Maximum zone-centre phonon frequency without LO shift, formation energy, Young's modulus and elastic constant C11 in crystals that contain selenium

The table lists the maximum zone-centre phonon frequency without LO shift, formation energy, Young's modulus and elastic constant C11 of 20 crystals that contain selenium. All values were calculated with MACE-MPA-0 in MACE.

| crystal | structure | max. phonon at Γ, no LO shift (cm⁻¹) | formation energy (eV/atom) | Young's modulus (GPa) | C11 (GPa) |
|---|---|---|---|---|---|
| CsTe2Se6 | R-3m | 194 | -0.140 | 11.02 | 21.3 |
| Na6SiSe | P-6m2 | 244 | -0.304 | 21.40 | 32.0 |
| BaLi4Se2I2 | P4/mmm | 374 | -1.370 | 27.10 | 41.8 |
| TlCuSe2 | P-4m2 | 164 | -0.236 | 30.44 | 63.5 |
| Ni2SeS | P-6m2 | 214 | -0.242 | 34.30 | 142.7 |
| ScPbSe2I | I-4m2 | 212 | -1.008 | 34.55 | 49.6 |
| Cd4Te2SeS | R3m | 246 | -0.531 | 34.88 | 59.7 |
| Cd8TeSe3S4 | P3m1 | 264 | -0.604 | 36.69 | 61.3 |
| Zn3HgTe2SeS | P3m1 | 262 | -0.446 | 40.60 | 60.4 |
| Y2Se2S | P-6m2 | 365 | -1.715 | 41.92 | 88.5 |
| Mg2Hg2SeS3 | R3m | 348 | -0.744 | 44.57 | 79.9 |
| BeCd3Se2S2 | P3m1 | 509 | -0.607 | 48.42 | 74.2 |
| CdPbSe2 | R-3m | 140 | -0.525 | 51.71 | 74.4 |
| Pb6Te5Se | P-3m1 | 148 | -0.452 | 52.87 | 65.3 |
| Zn2Hg2SeS3 | R3m | 299 | -0.442 | 53.65 | 83.4 |
| Pb5Se4S | I4/mmm | 210 | -0.567 | 56.90 | 72.0 |
| Al4FeHgSe8 | F-43m | 327 | -0.625 | 59.52 | 78.6 |
| CaPbSe2 | R-3m | 183 | -1.283 | 65.22 | 76.8 |
| Zn8TeSe3S4 | P3m1 | 311 | -0.710 | 67.70 | 94.6 |
| Ni2SeS | R-3m | 210 | -0.174 | 110.19 | 176.3 |

Of all entries, Ni2SeS (R-3m) has the highest elastic constant C11: 176.3 GPa. At the other end is CsTe2Se6, with 21.3 GPa. The Young's modulus and the elastic constant C11 tend to rise together. A higher Young's modulus usually comes with a higher elastic constant C11.

Compare Pb6Te5Se and Ni2SeS (P-6m2). The Young's modulus of Pb6Te5Se is higher: 52.87 GPa against 34.30 GPa. But its elastic constant C11 is lower: 65.3 GPa against 142.7 GPa. The tendency also fails for Pb5Se4S compared with Y2Se2S. Pb5Se4S has the higher Young's modulus (56.90 GPa against 41.92 GPa). Its elastic constant C11 is nevertheless lower (72.0 GPa against 88.5 GPa). The mean elastic constant C11 is 90.3 GPa for the 11 crystals that contain sulfur, and 55.9 GPa for the rest.